Here are 15 crystals of space group P-6m2, each with its elastic constant C13 and formation energy as calculated using PET-OMAD-S in UPET.

| crystal | C13 (GPa) | formation energy (eV/atom) |
|---|---|---|
| Ba2Ag2TeC | 22 | 0.027 |
| Mg6GaSb | 27 | -0.118 |
| Al4As2S3 | 30 | -0.499 |
| ZrGeN2 | 40 | -0.521 |
| Zr4AlSn | 45 | -0.456 |
| Cd3Si3B2C2 | 63 | 0.733 |
| LiCuAg2Se2 | 66 | -0.251 |
| Ti4AlInN2 | 85 | -1.271 |
| Al2CuPt | 93 | -0.432 |
| CdPt2Sn | 94 | -0.378 |
| TiAlWC | 104 | -0.494 |
| ZrTiN2 | 104 | -1.847 |
| Ga2CuSiN4 | 112 | -0.292 |
| ZrTaNb2N4 | 178 | -1.476 |
| Ru6WMo | 185 | -0.075 |

As far as this table goes, the elastic constant C13 and the formation energy seem to be unrelated. The 3 crystals that contain titanium have a mean formation energy of -1.204 eV/atom, against -0.311 eV/atom for the rest.